This section reports the elastic constant C12, lattice parameter a and elastic constant C11 of 8 crystals with the spinel structure that contain selenium. The values were calculated with UPET 0.3.1, using PET-OMAD-S.

```
crystal   C12 (GPa)  a (Å)  C11 (GPa)
Zr2CuSe4         68  10.78      108.6
CaCo2Se4         68  10.50       99.4
ZnAl2Se4         58  10.55       99.4
Al2CdSe4         58  10.81       86.2
HgAl2Se4         60  10.84       85.5
Y2ZnSe4          44  11.35       81.9
Y2MgSe4          45  11.54       68.5
CaY2Se4          46  11.85       55.3
```

When the crystals are compared in pairs, the one with the larger lattice parameter a usually has the lower elastic constant C11. Compare Zr2CuSe4 and CaCo2Se4: the lattice parameter a is larger for Zr2CuSe4 (10.78 Å against 10.50 Å), whereas the elastic constant C11 of Zr2CuSe4 is higher (108.6 GPa against 99.4 GPa). This does not follow the tendency. The smallest lattice parameter a was calculated for CaCo2Se4, 10.50 Å, whereas CaY2Se4 reaches the largest lattice parameter a in the set, 11.85 Å. The lattice parameter a hardly distinguishes Zr2CuSe4 from Al2CdSe4, at 10.78 Å and 10.81 Å, whereas their elastic constants C11 differ markedly, 108.6 GPa against 86.2 GPa.